**Calculated work function, mean nearest-neighbour distance and density of states near the Fermi level for films that contain rhodium**

The table lists work function, mean nearest-neighbour distance and density of states near the Fermi level for 13 films that contain rhodium. All values were calculated with PBE in VASP.

| crystal | crystal structure | film | work function (eV) | mean nearest-neighbour distance (Å) | DOS within 0.2 eV of the Fermi level (states/eV per atom) |
|---|---|---|---|---|---|
| Pd2Rh(100) | C2/m | 6.7 Å | 5.2 | 2.7160 | 2.8 |
| CoRhAs(010) | Pnma | 5.7 Å | 4.8 | 2.3788 | 1.0 |
| AuPtRh(0001) | – | 14 Å, Au at the surface | 5.2 | 2.7456 | 1.6 |
| Rh3Ir2(111) | – | 11 Å, Ir at the surface | 5.5 | 2.6753 | 1.4 |
| Rh3SiGe2(001) | – | 10 Å, Si at the surface | 4.6 | 2.4088 | 0.5 |
| RhRu(0001) | – | 9 Å, Rh at the surface | 5.1 | 2.6313 | 1.3 |
| Rh3Ge2As(001) | – | 10 Å, As at the surface | 4.9 | 2.4750 | 0.5 |
| AlRh(110) | CsCl type | 12.7 Å | 4.9 | 2.5534 | 0.3 |
| PtRhIr(0001) | – | 14 Å, Ir at the surface | 5.5 | 2.6900 | 1.7 |
| RhRe(110) | P4/mmm | 5.7 Å | 4.9 | 2.6446 | 1.6 |
| Al4CoRh(11-20) | R-3m | 8.1 Å | 4.5 | 2.4136 | 0.5 |
| Al2CoRh(110) | P4/mmm | 6.2 Å | 4.8 | 2.4872 | 0.6 |
| RhO2(001) | rutile | 4.7 Å | 5.4 | 1.8978 | 1.1 |

Mean nearest-neighbour distance and density of states near the Fermi level tend to move together. Where the mean nearest-neighbour distance is larger, the density of states near the Fermi level is mostly higher. Take AlRh(110) and RhO2(001). AlRh(110) has the larger mean nearest-neighbour distance, 2.5534 Å against 1.8978 Å. But its density of states near the Fermi level is lower, 0.3 states/eV per atom against 1.1 states/eV per atom. Of all the crystals here, AuPtRh(0001) has the largest mean nearest-neighbour distance. Its value is 2.7456 Å. The smallest mean nearest-neighbour distance is that of RhO2(001), 1.8978 Å. A similar mean nearest-neighbour distance does not mean a similar density of states near the Fermi level. Pd2Rh(100) and AuPtRh(0001) show this: 2.7160 Å and 2.7456 Å, but 2.8 states/eV per atom and 1.6 states/eV per atom.